## Comparison of films that contain tungsten by surface energy, density of states near the Fermi level, mean nearest-neighbour distance and work function

We calculate surface energy, density of states near the Fermi level, mean nearest-neighbour distance and work function for 9 films that contain tungsten with PBEsol, using Quantum ESPRESSO, and list them below.

```json
[
  {"crystal": "WSiC2(11-20)", "crystal structure": "R3m", "film": "4.6 Å", "surface energy (J/m²)": 2.17, "DOS within 0.2 eV of the Fermi level (states/eV per atom)": 0.4, "mean nearest-neighbour distance (Å)": 1.8669, "work function (eV)": 4.669},
  {"crystal": "NbWC2(110)", "crystal structure": "P4/mmm", "film": "8.8 Å", "surface energy (J/m²)": 1.53, "DOS within 0.2 eV of the Fermi level (states/eV per atom)": 0.5, "mean nearest-neighbour distance (Å)": 2.1257, "work function (eV)": 4.012},
  {"crystal": "TiWSi2(100)", "crystal structure": "Imm2", "film": "9.3 Å", "surface energy (J/m²)": 2.38, "DOS within 0.2 eV of the Fermi level (states/eV per atom)": 0.5, "mean nearest-neighbour distance (Å)": 2.5117, "work function (eV)": 3.987},
  {"crystal": "WP(001)", "crystal structure": "Pnma", "film": "9.3 Å", "surface energy (J/m²)": 2.47, "DOS within 0.2 eV of the Fermi level (states/eV per atom)": 0.5, "mean nearest-neighbour distance (Å)": 2.4366, "work function (eV)": 4.893},
  {"crystal": "IrWO4(100)", "crystal structure": "P-42_1m", "film": "4.6 Å", "surface energy (J/m²)": 1.38, "DOS within 0.2 eV of the Fermi level (states/eV per atom)": 0.8, "mean nearest-neighbour distance (Å)": 1.8813, "work function (eV)": 5.308},
  {"crystal": "AgW3(010)", "crystal structure": "Cmmm", "film": "6.6 Å", "surface energy (J/m²)": 2.72, "DOS within 0.2 eV of the Fermi level (states/eV per atom)": 0.9, "mean nearest-neighbour distance (Å)": 2.6720, "work function (eV)": 4.819},
  {"crystal": "FeW3(110)", "crystal structure": "Fm-3m", "film": "4.4 Å", "surface energy (J/m²)": 3.11, "DOS within 0.2 eV of the Fermi level (states/eV per atom)": 1.2, "mean nearest-neighbour distance (Å)": 2.4907, "work function (eV)": 4.775},
  {"crystal": "TiW4(010)", "crystal structure": "Fmmm", "film": "4.5 Å", "surface energy (J/m²)": 3.27, "DOS within 0.2 eV of the Fermi level (states/eV per atom)": 1.5, "mean nearest-neighbour distance (Å)": 2.5929, "work function (eV)": 4.729},
  {"crystal": "TiW(100)", "crystal structure": "Cmmm", "film": "6.3 Å", "surface energy (J/m²)": 3.00, "DOS within 0.2 eV of the Fermi level (states/eV per atom)": 1.7, "mean nearest-neighbour distance (Å)": 2.6184, "work function (eV)": 3.874}
]
```

A higher surface energy mostly goes with a larger mean nearest-neighbour distance. Not every pair follows the rule. The surface energy of FeW3(110) is higher than that of AgW3(010), 3.11 J/m² against 2.72 J/m², yet its mean nearest-neighbour distance, 2.4907 Å, is smaller than that of AgW3(010), 2.6720 Å. At the top in mean nearest-neighbour distance stands AgW3(010) with 2.6720 Å, at the bottom WSiC2(11-20) with 1.8669 Å.